Minimum direct gap and electron affinity of films that contain tellurium

Below are 6 films that contain tellurium. For each one the table gives the minimum direct gap and electron affinity, as calculated with LDA in PySCF 2.15.1. The structures used here had been relaxed beforehand with a different method, PBEsol.

| crystal | crystal structure | film | minimum direct gap (eV) | electron affinity (eV) |
|---|---|---|---|---|
| LaSbTe(101) | P4/nmm | 7.9 Å | 0.3 | 4.942 |
| ZnSnTeC(11-20) | R3m | 3.8 Å | 0.8 | 4.599 |
| Ge2SnTe2Se(010) | Cm | 4.2 Å | 0.8 | 4.141 |
| Ge2Sb2Te5(010) | Cm | 6.0 Å | 0.5 | 4.125 |
| CdHgTeS(11-20) | R3m | 4.4 Å | 1.6 | 3.912 |
| Li2Te(111) | antifluorite | 7.4 Å | 3.1 | 1.814 |

On the whole, minimum direct gap and electron affinity pull in opposite directions here: where the minimum direct gap is larger, the electron affinity is usually smaller. Exceptions exist. For ZnSnTeC(11-20), the minimum direct gap is 0.8 eV and the electron affinity 4.599 eV, for Ge2Sb2Te5(010) they are 0.5 eV and 4.125 eV, so the minimum direct gap of ZnSnTeC(11-20) is larger while its electron affinity is larger. For minimum direct gap, the extremes are Li2Te(111) (3.1 eV), with the largest value, and LaSbTe(101) (0.3 eV), with the smallest value.